Crystals of space group R3m: band gap, elastic constant C44 and bulk modulus

Below are the band gap, elastic constant C44 and bulk modulus of 7 crystals of space group R3m. Each value comes from an rVV10 calculation carried out in VASP.

```
crystal,band gap (eV),C44 (GPa),bulk modulus (GPa)
BN,4.1,5.02,138.5
WTe2,0.8,13.28,39.9
MoSe2,0.8,14.21,50.1
WS2,1.0,14.88,60.6
GeTe,0.6,22.79,33.1
Ge4Se3S,0.4,25.96,38.2
Ge4SeS3,0.5,31.25,40.8
```

Among these crystals, BN has the lowest elastic constant C44, 5.02 GPa, and Ge4SeS3 the highest, 31.25 GPa. Crystals with a higher elastic constant C44 tend to have a smaller band gap.

One exception is WS2, which has a higher elastic constant C44 than WTe2 (14.88 GPa against 13.28 GPa) but a larger band gap (1.0 eV against 0.8 eV). Averaged over the 3 crystals that contain germanium, the elastic constant C44 comes to 26.67 GPa. For the remaining crystals the mean is 11.85 GPa.